Young's modulus, elastic constant C33 and longitudinal speed of sound for a set of crystals of space group I4/mmm

The following 13 crystals of space group I4/mmm were calculated with MACE-MPA-0, using MACE. For each crystal the table shows the Young's modulus, elastic constant C33 and longitudinal speed of sound.

```
crystal     Young's modulus (GPa)  C33 (GPa)  longitudinal speed of sound (km/s)
Ti3Nb2N5                      329        540                                8.22
Co2Ni3Si10                    170        238                                7.49
Ta2NbC3                       518        722                                7.29
Al2Ru                         280        322                                7.24
Ta2MoSi6                      344        512                                6.96
Hf3CN2                        432        535                                6.22
V7Cu                          126        210                                5.74
ThCo2Si2                      206        244                                5.47
Pd8Mo                         176        227                                4.79
Ta8Pd                         143        264                                4.22
Cu2Ir                         143        190                                4.22
KMn2As2                        53         53                                3.59
Rb2K2Br2O                      19         32                                2.90
```

The elastic constant C33 and the longitudinal speed of sound tend to go together in this table: a higher elastic constant C33 usually comes with a higher longitudinal speed of sound. Compare Hf3CN2 with Co2Ni3Si10. Although Hf3CN2 has the higher elastic constant C33 (535 GPa versus 238 GPa), its longitudinal speed of sound of 6.22 km/s is lower than the 7.49 km/s of Co2Ni3Si10. Ti3Nb2N5 has the highest longitudinal speed of sound in the table (8.22 km/s), and Rb2K2Br2O the lowest (2.90 km/s).